**Table of surface energy and band gap for films with (001) faces that contain potassium**

Each of the 6 films with (001) faces that contain potassium below is given with its surface energy and band gap. These were calculated with r2SCAN in VASP 6.6.1.

```
crystal     crystal structure    film  surface energy (J/m²)  band gap (eV)
KNaTe(001)               Pnma   9.2 Å                  0.311            2.4
KSbS2(001)               C2/c   5.8 Å                  0.153            1.7
KHgS(001)                C2/m  14.2 Å                  0.196            1.3
K(001)                    bcc   7.8 Å                  0.122            0.0
KHgSe(001)               C2/m   7.2 Å                  0.169            1.2
KTcO4(001)             I4_1/a   6.3 Å                  0.198            3.9
```

Of these crystals, KTcO4(001) has the largest band gap, at 3.9 eV. K(001) has the smallest band gap, at 0.0 eV. The band gap and the surface energy tend to go together. A larger band gap usually comes with a higher surface energy. Compare KSbS2(001) and KHgS(001). The band gap is larger for KSbS2(001) (1.7 eV) than for KHgS(001) (1.3 eV). The surface energy is lower for KSbS2(001) (0.153 J/m²) than for KHgS(001) (0.196 J/m²).